### Calculated linear thermal expansion coefficient at 300 K, Grüneisen parameter and elastic constant C11 of crystals that contain arsenic

For 10 crystals that contain arsenic, the linear thermal expansion coefficient at 300 K, Grüneisen parameter and elastic constant C11 were calculated in UPET 0.3.1 at the PET-OMAD-S level and are listed in the table.

```json
[
  {"crystal": "SrZn2As2", "structure": "P-3m1", "linear thermal expansion at 300 K (×10⁻⁶/K)": 15.83, "Grüneisen parameter at 300 K": 1.499, "C11 (GPa)": 116.1},
  {"crystal": "Ga3As2N", "structure": "I-4m2", "linear thermal expansion at 300 K (×10⁻⁶/K)": 8.75, "Grüneisen parameter at 300 K": 1.151, "C11 (GPa)": 165.0},
  {"crystal": "Cu3AsSe4", "structure": "P-43m", "linear thermal expansion at 300 K (×10⁻⁶/K)": 8.84, "Grüneisen parameter at 300 K": 0.987, "C11 (GPa)": 86.3},
  {"crystal": "GaIn3As4", "structure": "P-4m2", "linear thermal expansion at 300 K (×10⁻⁶/K)": 7.55, "Grüneisen parameter at 300 K": 0.833, "C11 (GPa)": 92.7},
  {"crystal": "Ga3AlAs4", "structure": "R3m", "linear thermal expansion at 300 K (×10⁻⁶/K)": 5.99, "Grüneisen parameter at 300 K": 0.690, "C11 (GPa)": 121.6},
  {"crystal": "Ga4SbAs3", "structure": "P3m1", "linear thermal expansion at 300 K (×10⁻⁶/K)": 5.58, "Grüneisen parameter at 300 K": 0.603, "C11 (GPa)": 103.8},
  {"crystal": "AlGa2InAs4", "structure": "I-42m", "linear thermal expansion at 300 K (×10⁻⁶/K)": 5.18, "Grüneisen parameter at 300 K": 0.593, "C11 (GPa)": 88.3},
  {"crystal": "CdAs2", "structure": "I4_122", "linear thermal expansion at 300 K (×10⁻⁶/K)": 6.83, "Grüneisen parameter at 300 K": 0.512, "C11 (GPa)": 46.8},
  {"crystal": "Al2GaAsP2", "structure": "I-4m2", "linear thermal expansion at 300 K (×10⁻⁶/K)": 3.62, "Grüneisen parameter at 300 K": 0.486, "C11 (GPa)": 140.1},
  {"crystal": "Al4SbAs3", "structure": "I-42m", "linear thermal expansion at 300 K (×10⁻⁶/K)": 3.16, "Grüneisen parameter at 300 K": 0.386, "C11 (GPa)": 93.3}
]
```

The Grüneisen parameter varies without a clear pattern when the crystals are ordered by elastic constant C11. Averaged over the 6 crystals that contain gallium, the elastic constant C11 is 118.6 GPa. For the rest it is 85.6 GPa. With an elastic constant C11 of 92.7 GPa for GaIn3As4 and 93.3 GPa for Al4SbAs3, the two are close in elastic constant C11, yet their Grüneisen parameters differ clearly: 0.833 against 0.386. The elastic constant C11 is highest for Ga3As2N and lowest for CdAs2, with values of 165.0 GPa and 46.8 GPa.